# Calculated defect formation energy and maximum gap near the Fermi level of point defects in crystals that contain zirconium

This table collects calculated defect formation energy and maximum gap near the Fermi level for 10 point defects in crystals that contain zirconium, obtained with PBEsol as implemented in VASP 6.6.1.

| crystal | crystal structure | defect | defect formation energy (eV) | max. gap near the Fermi level (eV) |
|---|---|---|---|---|
| ZrHfSe4 | – | Hf-on-Zr antisite, sheet, cell of 36 atoms | 0.02 | 0.347 |
| BaZr2PbO6 | Amm2 | Pb interstitial, cell of 31 atoms | 5.33 | 1.056 |
| ZrTi2Pb3O9 | Cm | Pb vacancy (5-fold site), cell of 29 atoms | 4.75 | 1.954 |
| Ba2ZrPbO6 | Fm-3m | Pb-on-Ba antisite, cell of 40 atoms | 4.46 | 2.252 |
| ZrHfSi2O8 | I-4 | O vacancy (site 1 of 2), cell of 23 atoms | 5.83 | 2.297 |
| Mg4ZrTiO8 | C2/m | O vacancy (next to 3 Mg and 1 Ti), cell of 27 atoms | 6.34 | 2.301 |
| ZrTi3O8 | Cmmm | O vacancy (site 2 of 3), cell of 23 atoms | 4.71 | 2.468 |
| Sr2ZrTiO6 | I4/m | Sr vacancy, cell of 39 atoms | 8.77 | 2.757 |
| ZrHfTiGeO8 | I-4 | Zr-on-Ge antisite, cell of 60 atoms | -4.32 | 3.210 |
| Zr3HfO8 | Amm2 | Hf-on-Zr antisite (site 2 of 2), cell of 24 atoms | -0.28 | 4.154 |

For maximum gap near the Fermi level, the extremes are the Hf-on-Zr antisite in Zr3HfO8 with 4.154 eV and the Hf-on-Zr antisite in ZrHfSe4 with 0.347 eV. The defect formation energy and the maximum gap near the Fermi level show no clear relation in this table. For these neutral defects, the energies assume that atoms are exchanged with the pure elements.